We ran PBEsol calculations in VASP for 18 films that contain boron. The table gives the resulting surface energy and mean nearest-neighbour distance for each of them.

| crystal | crystal structure | film | surface energy (J/m²) | mean nearest-neighbour distance (Å) |
|---|---|---|---|---|
| BSb(110) | zinc blende | 3.7 Å | 1.102 | 2.188 |
| BN(10-10) | wurtzite | 6.6 Å | 0.367 | 1.418 |
| AlGaB2N4(010) | Cm | 7.1 Å | 1.388 | 1.606 |
| GaBSbN(11-20) | R3m | 7.0 Å | 0.504 | 1.782 |
| B2CS(11-20) | R3m | 4.3 Å | 1.580 | 1.625 |
| AlBAsN(11-20) | R3m | 8.1 Å | 1.211 | 1.732 |
| B4PN3(010) | Cm | 3.9 Å | 1.952 | 1.501 |
| V3B2(100) | P4/mbm | 8.5 Å | 4.310 | 2.025 |
| Ba2CaB2O6(100) | C2/m | 12.6 Å | 0.865 | 1.719 |
| Pd3B(001) | Pnma | 12.1 Å | 1.673 | 2.106 |
| AlB2PN2(100) | Imm2 | 4.0 Å | 1.307 | 1.665 |
| YB2(11-20) | P6/mmm | 8.2 Å | 2.282 | 2.035 |
| GaBSb2(11-20) | R3m | 4.0 Å | 0.491 | 2.305 |
| Zn2AgBO4(100) | I-42m | 7.1 Å | 1.467 | 1.692 |
| CoNiB2(010) | Amm2 | 5.8 Å | 3.167 | 1.903 |
| NdB6(110) | Pm-3m | 5.8 Å | 2.936 | 1.853 |
| Al2B2SbAs3(010) | Cm | 3.7 Å | 0.587 | 2.132 |
| WB(110) | I4_1/amd | 6.6 Å | 2.680 | 2.008 |

In this table, the surface energy and the mean nearest-neighbour distance show no clear relation.